The following table summarises calculated defect formation energy and gap between filled and empty levels for 12 selenium vacancies, obtained with rev-vdW-DF2 in Quantum ESPRESSO.

| crystal | crystal structure | defect | defect formation energy (eV) | gap between filled and empty levels (eV) |
|---|---|---|---|---|
| WTeSe | P3m1 | Se vacancy (site 4 of 4), cell of 35 atoms | 3.38 | 0.29 |
| MoTeSe | P6_3mc | Se vacancy, cell of 23 atoms | 3.31 | 0.10 |
| Mo4Te4Se3S | Pm | Se vacancy (site 1 of 3), cell of 23 atoms | 3.26 | 0.03 |
| W4TeSe7 | P3m1 | Se vacancy (site 6 of 7), cell of 35 atoms | 3.23 | 0.44 |
| WMo3Se4S4 | Pm | Se vacancy (site 4 of 4), cell of 23 atoms | 2.72 | 0.51 |
| CdPbSe2 | P3m1 | Se vacancy (site 2 of 4), cell of 31 atoms | 2.28 | 0.53 |
| WSe2 | P6_3/mmc | Se vacancy, cell of 23 atoms | 2.25 | 0.57 |
| GeBiSbSe4 | R3m | Se vacancy (next to 3 Bi and 3 Ge), cell of 27 atoms | 1.70 | 0.14 |
| GeSe | R3m | Se vacancy, cell of 31 atoms | 1.63 | 0.53 |
| InGe2SbSe5 | P3m1 | Se vacancy (site 1 of 5), cell of 35 atoms | 1.58 | 0.00 |
| Sb4Te2Se3S | Cm | Se vacancy (site 3 of 3), cell of 29 atoms | 1.57 | 0.50 |
| GeSb2Te2Se2 | R3m | Se vacancy (next to 3 Sb), cell of 27 atoms | 1.49 | 0.07 |

The two ends of the range in gap between filled and empty levels are marked by the Se vacancy in WSe2, with 0.57 eV, and by the Se vacancy in InGe2SbSe5, with 0.00 eV. Here the defect formation energy varies without any evident dependence on the gap between filled and empty levels. The 4 crystals that contain tungsten have a mean gap between filled and empty levels of 0.45 eV, while the mean for the remaining crystals is 0.24 eV. Defect energies are stated for neutral defects, with atoms exchanged with the pure elements.